**Films with (11-20) faces: calculated surface energy and mean nearest-neighbour distance**

The following table gives calculated values of surface energy and mean nearest-neighbour distance for 8 films with (11-20) faces. The calculations were carried out in LAMMPS at the Tersoff level.

| crystal | crystal structure | film | surface energy (J/m²) | mean nearest-neighbour distance (Å) |
|---|---|---|---|---|
| ZnO(11-20) | wurtzite | 4.9 Å | 0.6 | 1.91 |
| SiC7(11-20) | P3m1 | 6.6 Å | 0.7 | 1.58 |
| Si4C(11-20) | R3m | 7.0 Å | 0.7 | 2.09 |
| Si3C(11-20) | P3m1 | 8.4 Å | 0.8 | 1.99 |
| GaAs(11-20) | wurtzite | 10.0 Å | 0.9 | 2.44 |
| Si2C(11-20) | P3m1 | 4.8 Å | 1.6 | 1.94 |
| Si5C3(11-20) | P3m1 | 4.8 Å | 1.6 | 1.86 |
| SiC(11-20) | R-3m | 6.2 Å | 2.3 | 1.66 |

The mean nearest-neighbour distance of GaAs(11-20), 2.44 Å, is the largest in the set, whereas that of SiC7(11-20), 1.58 Å, is the smallest. The values of surface energy give no useful indication of the mean nearest-neighbour distance within this set of crystals.